Using SIESTA and WC, the densities of states near the Fermi level were calculated for 18 crystals that contain silicon, as listed in the table below. All calculations start from structures that had already been relaxed with PBE. The mean atomic mass in the table is not a calculated result. It follows directly from the formula.

```
crystal            DOS within 0.2 eV of the Fermi level (states/eV per atom)  mean atomic mass (u)
LaAu2Si2 (I4/mmm)                                                      0.275                 117.8
CoRe2Si (F-43m)                                                        0.675                 114.9
V6SiAs (Pm-3)                                                          1.040                  51.1
Ti3VSi4 (Pmmm)                                                         0.643                  38.4
VWSi2Ge2 (Cmmm)                                                        0.351                  72.7
TaSiC2 (P-4m2)                                                         0.522                  58.3
ZrNbSiO6 (P3m1)                                                        0.632                  34.2
LaSi (Pnma)                                                            0.891                  83.5
TiVSi3Ge (C2)                                                          0.345                  42.6
Pd2SiGe (Pmn2_1)                                                       0.257                  78.4
ZrNbSiB (R3m)                                                          0.384                  55.8
CoPtSiGe (Pm)                                                          0.240                  88.7
LaCu2Si2 (I4/mmm)                                                      0.283                  64.4
W2MoSi6 (C2/m)                                                         0.088                  70.2
HfSi2 (Cmcm)                                                           0.233                  78.2
ZrTaCoSi2 (I-4m2)                                                      0.696                  77.5
LaFe2Si2 (I4/mmm)                                                      0.692                  61.4
SiC (NiAs type)                                                        0.119                  20.0
```

The highest density of states near the Fermi level belongs to V6SiAs, and the lowest to W2MoSi6. Sorting the crystals by density of states near the Fermi level does not bring any clear order into the mean atomic mass.